I calculated the density, mean nearest-neighbour distance and formation energy of 14 crystals that contain tantalum with rSCAN, using GPAW, and the values are collected below.

| crystal | structure | density (g/cm³) | mean nearest-neighbour distance (Å) | formation energy (eV/atom) |
|---|---|---|---|---|
| TaW2Mo | Heusler | 16.5 | 2.7632 | -0.07 |
| TaCu2 | P6/mmm | 12.6 | 2.5012 | 0.04 |
| Ta2VN3 | P-6m2 | 12.5 | 2.1608 | -1.30 |
| Ta2AsP | Imm2 | 11.8 | 2.5494 | -0.85 |
| TaP | WC type | 11.2 | 2.5320 | -1.05 |
| TiTaAlW | P4mm | 11.1 | 2.7583 | -0.25 |
| LuTaO4 | P-4m2 | 10.5 | 2.0705 | -3.34 |
| TaNbAsP | Imm2 | 9.5 | 2.5539 | -0.92 |
| TaVGe4 | Pmc2_1 | 9.0 | 2.5883 | -0.12 |
| LaTaO4 | P-4m2 | 8.5 | 2.1587 | -3.16 |
| TaAlO4 | P-4m2 | 7.7 | 1.9016 | -2.99 |
| ScTaO4 | P-4m2 | 7.7 | 2.0084 | -3.35 |
| Ba2ScTaO6 | Fm-3m | 7.1 | 2.1946 | -3.49 |
| Ca2ScTaO6 | Fm-3m | 5.2 | 2.1424 | -3.37 |

The highest formation energy I found is that of TaCu2 (0.04 eV/atom). The lowest formation energy is that of Ba2ScTaO6 (-3.49 eV/atom). The density and the formation energy tend to go together: a higher density mostly comes with a higher formation energy. Ta2VN3 and TaVGe4 go against this. Ta2VN3 has the higher density of the two (12.5 g/cm³ against 9.0 g/cm³), but its formation energy of -1.30 eV/atom is lower than the -0.12 eV/atom of TaVGe4.